# Calculated outward shift of the neighbours and maximum shift of a host atom for a set of titanium vacancies

We report outward shift of the neighbours and maximum shift of a host atom of 7 titanium vacancies, all computed with PBE using VASP.

```
crystal,crystal structure,defect,mean outward shift of neighbours (Å),max. shift of a host atom (Å)
TiGa3N4,Pm-3m,"Ti vacancy, cell of 31 atoms",0.16,0.40
Hf2TiC3,P-3m1,"Ti vacancy, cell of 23 atoms",0.09,0.09
TiN,rock salt,"Ti vacancy, cell of 31 atoms",0.04,0.06
TiWC2,R-3m,"Ti vacancy, cell of 27 atoms",0.03,0.14
TiB2,P6/mmm,"Ti vacancy, cell of 23 atoms",0.00,0.01
ZrTi3Si4,Pm,"Ti vacancy (site 2 of 3), cell of 31 atoms",-0.09,0.14
HfTiSi4,Amm2,"Ti vacancy, −2.4% biaxial strain in the (010) plane, cell of 29 atoms",-0.10,0.16
```

Extremes of outward shift of the neighbours: the Ti vacancy in TiGa3N4 at 0.16 Å and the Ti vacancy in HfTiSi4 at -0.10 Å. Across the table, the maximum shift of a host atom gives little indication of the outward shift of the neighbours.